Calculated change in volume per atom, distance to the site's neighbours and density of states near the Fermi level of point defects in crystals that contain sulfur

Calculated values of change in volume per atom, distance to the site's neighbours and density of states near the Fermi level are reported here for 10 point defects in crystals that contain sulfur. All calculations used HSE06 as implemented in the unnamed code.

| crystal | crystal structure | defect | change in volume (%) | mean distance to neighbours (Å) | DOS within 0.4 eV of the Fermi level (states/eV per atom) |
|---|---|---|---|---|---|
| Ir3S8 | R-3 | P-doped, cell of 33 atoms | -0.35 | 2.30 | 0.01 |
| Cu3AsS4 | I-42m | Sb-doped, cell of 32 atoms | 2.15 | 2.55 | 0.08 |
| Cu2GeS3 | Imm2 | Sb-doped, cell of 30 atoms | 2.59 | 2.52 | 0.11 |
| CuAsS | Pnma | Cl-doped, cell of 24 atoms | 1.70 | 2.55 | 0.14 |
| Cu2GeSe2S | Imm2 | Sb-doped, cell of 30 atoms | 1.98 | 2.64 | 0.23 |
| V2AuPdS4 | P-3m1 | Ta-doped, cell of 32 atoms | 1.89 | 2.40 | 0.24 |
| Nb3S4 | P6_3/m | Te-doped, cell of 28 atoms | 3.72 | 2.76 | 0.32 |
| TiS | NiAs type | Se-doped, cell of 36 atoms | 0.90 | 2.54 | 0.38 |
| V5S4 | I4/m | Sn-doped, cell of 27 atoms | 4.29 | 2.63 | 0.40 |
| NbS | NiAs type | Te-doped, cell of 36 atoms | 2.72 | 2.77 | 0.50 |

Te-doped NbS has the largest distance to the site's neighbours, at 2.77 Å. P-doped Ir3S8 has the smallest, at 2.30 Å. The data show a tendency for distance to the site's neighbours to increase with change in volume per atom: entries with a larger change in volume per atom mostly have a larger distance to the site's neighbours. The tendency does not hold for Sb-doped Cu2GeS3 compared with Cl-doped CuAsS. With change in volume per atom values of 2.59 % and 1.70 %, their distances to the site's neighbours are 2.52 Å and 2.55 Å, so the distance to the site's neighbours of Sb-doped Cu2GeS3 is smaller.